## Point defects in crystals that contain selenium compared by defect formation energy and gap between filled and empty levels

Each row is one of 10 point defects in crystals that contain selenium, with its calculated defect formation energy and gap between filled and empty levels. The method was PBE+D3(BJ), and the program was GPAW.

| crystal | crystal structure | defect | defect formation energy (eV) | gap between filled and empty levels (eV) |
|---|---|---|---|---|
| Sn2SeS3 | Cm | S vacancy (site 1 of 3), +0.75% biaxial strain in the (100) plane, cell of 35 atoms | 2.0 | 0.23 |
| Ga3InSe2S2 | P3m1 | Se-on-S antisite (next to 3 In), cell of 32 atoms | 0.4 | 0.91 |
| WMo3Se8 | Pmm2 | W interstitial, cell of 25 atoms | 3.9 | 0.00 |
| Mo4SeS7 | Pm | S vacancy (site 5 of 7), cell of 23 atoms | 3.4 | 0.17 |
| In2SeS | R3m | Se-on-S antisite, cell of 28 atoms | 0.2 | 0.47 |
| Ga2TeSe | P-6m2 | Te vacancy, cell of 31 atoms | 2.2 | 0.17 |
| Ga8Te2Se5S | Pm | Se vacancy (site 2 of 5), cell of 31 atoms | 3.1 | 0.22 |
| W4TeSe7 | Cm | Se-on-W antisite (site 4 of 4), cell of 24 atoms | 4.0 | 0.00 |
| GeSeS | P3m1 | Se-on-S antisite (site 1 of 2), cell of 24 atoms | 0.3 | 0.00 |
| GaIn3Se2S2 | P3m1 | S-on-Se antisite (site 2 of 2), cell of 32 atoms | −0.3 | 0.53 |

At the top for defect formation energy stands the Se-on-W antisite in W4TeSe7, with 4.0 eV. At the bottom stands the S-on-Se antisite in GaIn3Se2S2, with −0.3 eV. Defect formation energy and gap between filled and empty levels run in opposite directions, as a rule. A higher defect formation energy mostly comes with a smaller gap between filled and empty levels. The Se vacancy in Ga8Te2Se5S and the Se-on-S antisite in GeSeS go against this. The Se vacancy in Ga8Te2Se5S has the higher defect formation energy (3.1 eV against 0.3 eV) but the larger gap between filled and empty levels (0.22 eV against 0.00 eV). Of the crystals, 3 contain indium. Their mean defect formation energy is 0.1 eV, against 2.7 eV for the others.

Neutral defects only. Each energy assumes atoms are exchanged with the pure elements.